For 17 crystals that contain mercury, the volume per atom and net spin moment per atom were obtained from PBE+U calculations carried out with VASP, and the results are collected in the following table.

| crystal | volume per atom (Å³) | net moment per atom (μB) |
|---|---|---|
| Li2Mn6HgO12 (P-3) | 10.40 | 1.013 |
| Mn7HgO12 (R-3) | 10.63 | 1.350 |
| Ni3HgOF6 (Cmc2_1) | 12.00 | 0.000 |
| Mn4CoHgO8 (F-43m) | 12.05 | 0.929 |
| Ni3Hg3B4O12 (R3) | 12.52 | 0.091 |
| Co2Hg2OF6 (I4_1/amd) | 13.56 | 0.000 |
| Sr2Mn7Hg3O14 (C2/m) | 14.04 | 1.038 |
| NaFeHgF6 (P321) | 14.74 | 0.185 |
| CaGd2HgO5 (I4/mcm) | 15.07 | 1.556 |
| VAgHgF6 (P-31c) | 15.24 | 0.222 |
| V5Hg3O14 (P31m) | 15.58 | 0.023 |
| CoHg2F6 (Pnnm) | 15.61 | 0.333 |
| VTl5HgO6 (P-31c) | 17.99 | 0.000 |
| Fe4Hg3O6F6 (I-42m) | 19.58 | 0.000 |
| RbMnHg3F9 (P-6c2) | 20.58 | 0.000 |
| EuHgSe2 (Pmc2_1) | 29.12 | 0.000 |
| Eu10Hg3Ru (P6_3/mmc) | 35.26 | 5.355 |

No clear relation between the volume per atom and the net spin moment per atom appears in this table.